**Work function, surface energy and density of states near the Fermi level of films with (11-20) faces**

Using VASP at the r2SCAN level, we calculated the work function, surface energy and density of states near the Fermi level of 13 films with (11-20) faces. The values are listed below.

| crystal | crystal structure | film | work function (eV) | surface energy (J/m²) | DOS within 0.2 eV of the Fermi level (states/eV per atom) |
|---|---|---|---|---|---|
| ZnCuTeS(11-20) | R3m | 5.7 Å | 5.4 | 0.51 | 0.6 |
| CuAuSn2(11-20) | P312 | 11.0 Å | 4.4 | 0.73 | 0.4 |
| ThPb(11-20) | R-3m | 3.5 Å | 3.3 | 0.93 | 0.6 |
| CaSi2(11-20) | R-3m | 5.7 Å | 2.6 | 1.11 | 0.4 |
| TaSi2C3(11-20) | P3m1 | 8.5 Å | 4.3 | 1.18 | 0.3 |
| AlCu(11-20) | WC type | 6.9 Å | 4.2 | 1.22 | 0.3 |
| Ag3Pd(11-20) | P-6m2 | 5.6 Å | 4.2 | 1.22 | 0.4 |
| NbS(11-20) | WC type | 8.2 Å | 4.0 | 1.38 | 0.8 |
| ThLuAl6(11-20) | P-6m2 | 12.6 Å | 3.8 | 1.39 | 0.4 |
| NiIrSi4(11-20) | R-3m | 5.9 Å | 4.9 | 1.49 | 0.4 |
| AgRu(11-20) | R-3m | 9.5 Å | 4.3 | 1.62 | 1.4 |
| TiAlN2(11-20) | R-3m | 8.7 Å | 3.8 | 3.12 | 0.4 |
| HfWC(11-20) | P3m1 | 6.2 Å | 3.4 | 3.20 | 0.6 |

The surface energy and the work function do not appear to be related in any clear way for these crystals.